The values of maximum atomic spin moment and gap between filled and empty levels shown here for 6 point defects in crystals that contain silicon come from AM05 calculations carried out in VASP. Before these calculations, all structures had been relaxed using r2SCAN.

| crystal | crystal structure | defect | max. spin moment of an atom (μB) | gap between filled and empty levels (eV) |
|---|---|---|---|---|
| BaSi2 | Pnma | V-doped, cell of 24 atoms | 2.29 | 0.00 |
| SiN2 | Pa-3 | Cl-doped, cell of 48 atoms | 0.27 | 0.07 |
| CdAg2SiS4 | Pmn2_1 | Sb-doped, cell of 32 atoms | 0.15 | 0.00 |
| Mg2SiO4 | P-3m1 | In-doped, cell of 42 atoms | 0.15 | 0.00 |
| MgZnSiO4 | Imma | Zn vacancy, cell of 27 atoms | 0.20 | 0.00 |
| Ca2SiO4 | I4/mmm | Sb-doped, cell of 35 atoms | 0.29 | 0.00 |

We see no consistent pattern between the gap between filled and empty levels and the maximum atomic spin moment among these entries.